### Table of distance to the site's neighbours, maximum gap near the Fermi level and change in volume per atom for point defects in crystals that contain oxygen

I calculated distance to the site's neighbours, maximum gap near the Fermi level and change in volume per atom for 12 point defects in crystals that contain oxygen with LDA, using SIESTA 5.4.2. The results are collected in the table below.

| crystal | crystal structure | defect | mean distance to neighbours (Å) | max. gap near the Fermi level (eV) | change in volume (%) |
|---|---|---|---|---|---|
| SiO2 | rutile | 6.25% N | 1.787 | 4.9 | 0.9 |
| BaMoO4 | I4_1/a | Na-doped, cell of 24 atoms | 2.602 | 3.7 | −4.0 |
| BaSrZr2O6 | Imm2 | 8.33% F | 2.181 | 3.6 | 0.9 |
| ScAlGa2O6 | R3 | 16.7% N | 2.022 | 3.0 | 2.4 |
| Bi2BrClO2 | P4mm | Hf-doped, cell of 24 atoms | 2.066 | 2.4 | −0.7 |
| HfSnO4 | Pmn2_1 | In-doped, cell of 24 atoms | 2.137 | 2.4 | 1.3 |
| Ta2O5 | C2/c | 5% N | 1.943 | 2.3 | 0.7 |
| Na3ClO | Pm-3m | Br-doped, cell of 40 atoms | 3.131 | 2.2 | 0.6 |
| TiSnO4 | Cmmm | Zr-doped, cell of 24 atoms | 2.068 | 1.7 | 2.8 |
| Ba2AlSbO6 | Fm-3m | Zn-doped, cell of 40 atoms | 2.032 | 1.3 | 1.9 |
| GeSn3O8 | Immm | Ta-doped, cell of 24 atoms | 1.983 | 0.8 | 0.7 |
| SnO2 | Cmmm | Bi-doped, +1% biaxial strain in the (110) plane, cell of 24 atoms | 2.187 | 0.6 | 1.6 |

Of all the crystals, Br-doped Na3ClO has the largest distance to the site's neighbours, at 3.131 Å, and SiO2 with 6.25% N has the smallest, at 1.787 Å. No clear connection between the distance to the site's neighbours and the change in volume per atom shows up in these results. Although the distance to the site's neighbours of Hf-doped Bi2BrClO2 (2.066 Å) is close to that of Zr-doped TiSnO4 (2.068 Å), their changes in volume per atom differ clearly, at −0.7 % and 2.8 %.